Crystals that contain arsenic: formation energies

For 11 crystals that contain arsenic we computed the formation energies with PBEsol in the unnamed code, and the results are collected in the table. We list the mean atomic mass as well, but it is fixed by the formula and not computed in these runs.

| crystal | structure | formation energy (eV/atom) | mean atomic mass (u) |
|---|---|---|---|
| AlGa4SbAsP3 | Cm | −0.33 | 59.5 |
| In4SbAs3 | Cm | −0.14 | 100.7 |
| Mg3Cu3As4 | P-43m | −0.14 | 56.3 |
| ScAlIn4As5N | P3m1 | −0.24 | 76.7 |
| Zn2Pb2As3P | R3m | 0.05 | 100.1 |
| Mg2Pb2As3P | R3m | −0.07 | 89.8 |
| AlGa2InBi3As | Cm | 0.01 | 122.9 |
| Al2GaIn3As4P2 | P1 | −0.31 | 69.1 |
| AlGaIn4As6 | Cm | −0.25 | 83.8 |
| Ca3Ag3AsP2 | P3 | −0.81 | 64.5 |
| AlAsN2 | P3m1 | −0.27 | 32.5 |

The formation energy spans the range from −0.81 eV/atom for Ca3Ag3AsP2 to 0.05 eV/atom for Zn2Pb2As3P. Most crystals with a higher mean atomic mass also show a higher formation energy, but this holds as a tendency rather than a rule. Compare Al2GaIn3As4P2 with Mg3Cu3As4. Although Al2GaIn3As4P2 has a higher mean atomic mass (69.1 u versus 56.3 u), its formation energy is lower (−0.31 eV/atom versus −0.14 eV/atom).